# Exercise: distance to the site's neighbours and maximum gap near the Fermi level for bismuth-doped crystals

The table lists the distance to the site's neighbours and maximum gap near the Fermi level of 9 bismuth-doped crystals. All values were calculated with GFN1-xTB in tblite.

| crystal | crystal structure | defect | mean distance to neighbours (Å) | max. gap near the Fermi level (eV) |
|---|---|---|---|---|
| Si4SnC5 | I-4m2 | Bi-doped, cell of 50 atoms | 2.16 | 1.8 |
| Si3SnC4 | P-43m | Bi-doped, cell of 64 atoms | 2.16 | 2.2 |
| WSeS | P3m1 | Bi-doped, cell of 36 atoms | 2.88 | 0.5 |
| MoSeS | – | Bi-doped, sheet, cell of 36 atoms | 2.73 | 0.4 |
| SiGe | wurtzite | Bi-doped, cell of 48 atoms | 2.68 | 0.4 |
| WMoSe3S | P3m1 | Bi-doped, cell of 24 atoms | 2.99 | 0.5 |
| SiC | I-4m2 | Bi-doped, +0.5% biaxial strain in the (001) plane, cell of 32 atoms | 2.17 | 1.9 |
| ZrSe2 | – | Bi-doped, sheet, cell of 36 atoms | 2.84 | 0.7 |
| BAs | zinc blende | Bi-doped, cell of 54 atoms | 2.22 | 1.2 |

Sort the crystals by maximum gap near the Fermi level. The distance to the site's neighbours then mostly falls. So a larger maximum gap near the Fermi level tends to mean a smaller distance to the site's neighbours. Not every pair follows the trend. Take Bi-doped WSeS and Bi-doped MoSeS, with a maximum gap near the Fermi level of 0.5 eV and 0.4 eV. The distance to the site's neighbours values are 2.88 Å and 2.73 Å. So the distance to the site's neighbours of Bi-doped WSeS is larger, against the trend. The mean distance to the site's neighbours is 2.86 Å for the 4 crystals that contain selenium. For the others it is 2.28 Å.